We compute the band gaps of 18 crystals that contain tin with WC, using ABINIT, and collect the results in the table below. All calculations use structures that we first relax with r2SCAN. The mean atomic mass column reflects the composition only and is not a result of the calculations.

```
crystal                    band gap (eV)  mean atomic mass (u)
Si3SnO8 (C2/m)                      3.39                    28
Sr2TiSnO6 (P4/mmm)                  1.89                    44
Sr2TiSnO6 (Fm-3m)                   3.15                    44
K2SnCl6 (Fm-3m)                     2.38                    46
Si3Ge2SnC2 (Cm)                     0.00                    47
Sr2ZrSnO6 (Fm-3m)                   4.08                    48
SnO2 (P6_222)                       1.97                    50
Si7GeSn2 (R3m)                      0.00                    51
Sr3HfSnO7 (I4mm)                    3.00                    56
HfSnO4 (P4/mmm)                     0.79                    60
Si3Ge4Sn (Amm2)                     0.00                    62
Si5Sn3 (Amm2)                       0.00                    62
V12AlSn3 (Pmmm)                     0.00                    62
SnC (zinc blende)                   0.66                    65
HfSnO3 (cubic perovskite)           1.72                    69
GeSn2C (P-4m2)                      0.00                    81
CoCuSn2 (P-3m1)                     0.00                    90
TaSnS2 (P6_3/mmc)                   0.00                    91
```

- The band gap and the mean atomic mass run in opposite directions: where the band gap is larger, the mean atomic mass is usually lower.
- The trend does not hold for HfSnO3 and Si3Ge2SnC2. Although the band gap of HfSnO3 is larger (1.72 eV against 0.00 eV), its mean atomic mass is higher (69 u against 47 u).
- The 4 crystals that contain strontium have a mean band gap of 3.03 eV, and the remaining ones a mean band gap of 0.78 eV.